## Table of work function, energy above the bulk and mean nearest-neighbour distance for sheets that contain selenium

The following table holds calculated work function, energy above the bulk and mean nearest-neighbour distance for 15 sheets that contain selenium. We run all calculations with PBE+D3(BJ) in VASP.

| crystal | form | work function (eV) | energy above the bulk (J/m²) | mean nearest-neighbour distance (Å) |
|---|---|---|---|---|
| NiSe | 4 layers | 4.9 | 0.878 | 2.3535 |
| CoSe | 4 layers | 4.2 | 0.729 | 2.3036 |
| WSeC | 2 layers | 4.3 | 0.720 | 2.0516 |
| VSe2 | 3 layers | 5.0 | 0.614 | 2.4688 |
| TaMoSe2S2 | single layer | 5.6 | 0.613 | 2.4690 |
| TaMoSe4 | 3 layers | 5.4 | 0.609 | 2.5538 |
| TiSe2 | 3 layers | 5.3 | 0.604 | 2.5428 |
| TiMoSe4 | single layer | 5.6 | 0.562 | 2.5344 |
| ZrMoSe4 | single layer | 5.6 | 0.557 | 2.5841 |
| Ta2PdSe4S2 | single layer | 5.3 | 0.519 | 2.4649 |
| ZrHfTaSe6 | single layer | 5.0 | 0.505 | 2.6281 |
| HfTiSe3S | single layer | 5.3 | 0.468 | 2.5305 |
| Hf2Te2SeS | single layer | 4.8 | 0.432 | 2.6701 |
| Bi3Se4 | 2 layers | 4.6 | 0.404 | 2.9059 |
| GeSe2 | 4 layers | 5.5 | 0.392 | 2.5728 |

Sorting by mean nearest-neighbour distance does not bring the work function values into any clear order. For the 4 crystals that contain molybdenum, the mean work function is 5.5 eV. For all others it is 4.9 eV.